## Elemental crystals: calculated density and volume per atom

The table below lists the density and volume per atom of 7 elemental crystals, all calculated with PBE in the unnamed plane-wave code.

```
crystal  structure  density (g/cm³)  volume per atom (Å³)
Pt          P4/mmm             17.1                  18.9
Ge          I4_122              5.5                  21.9
Si            Pmna              1.8                  26.6
Bi        P6_3/mmc             11.0                  31.6
Cd         diamond              5.0                  37.3
Ca           Pm-3m              1.5                  43.8
Rb           P-6m2              1.6                  91.3
```

- Crystals with a higher density mostly had a smaller volume per atom.
- Bi did not follow this tendency. Its density was higher than that of Ge (11.0 g/cm³ against 5.5 g/cm³), yet its volume per atom was larger, at 31.6 Å³ against 21.9 Å³.
- Bi took up more volume per atom than Ge and was still denser. The reason was the mean atomic mass, which was 208.98 u for Bi and 72.63 u for Ge.
- Pt gave the highest density of all the crystals listed (17.1 g/cm³), and Ca gave the lowest density (1.5 g/cm³).